Here we look at 10 magnesium-doped crystals. Their distance to the site's neighbours and change in volume per atom were calculated with r2SCAN, using VASP, and are given in the table.

\begin{tabular}{lrrrr}
\hline
crystal & crystal structure & defect & mean distance to neighbours (Å) & change in volume (\%) \\
\hline
K2NaAlF6 & Fm-3m & Mg-doped, cell of 40 atoms & 2.131 & 0.5 \\
Si5Ge2C & I-4 & Mg-doped, cell of 32 atoms & 2.520 & 1.8 \\
Si2GeSn & R3m & Mg-doped, cell of 28 atoms & 2.549 & -0.5 \\
Si5Sn3 & P3m1 & Mg-doped, cell of 32 atoms & 2.681 & 1.1 \\
TiBe12 & I4/mmm & Mg-doped, cell of 52 atoms & 2.712 & 0.9 \\
Cs2AgBiBr6 & Fm-3m & Mg-doped, cell of 40 atoms & 2.715 & -3.6 \\
Si11Ge & Pmm2 & Mg-doped, cell of 24 atoms & 2.766 & 2.1 \\
AlGaIn2Sb4 & Amm2 & Mg-doped, cell of 32 atoms & 2.773 & -0.3 \\
Zn3Al5 & P2/m & Mg-doped, cell of 32 atoms & 2.838 & 1.3 \\
Au & fcc & Mg-doped, cell of 27 atoms & 2.886 & -0.1 \\
\hline
\end{tabular}

Looking at the change in volume per atom, the two ends are Mg-doped Si11Ge (2.1 %) and Mg-doped Cs2AgBiBr6 (−3.6 %). We looked for a link between the change in volume per atom and the distance to the site's neighbours, but in this table there is no clear one.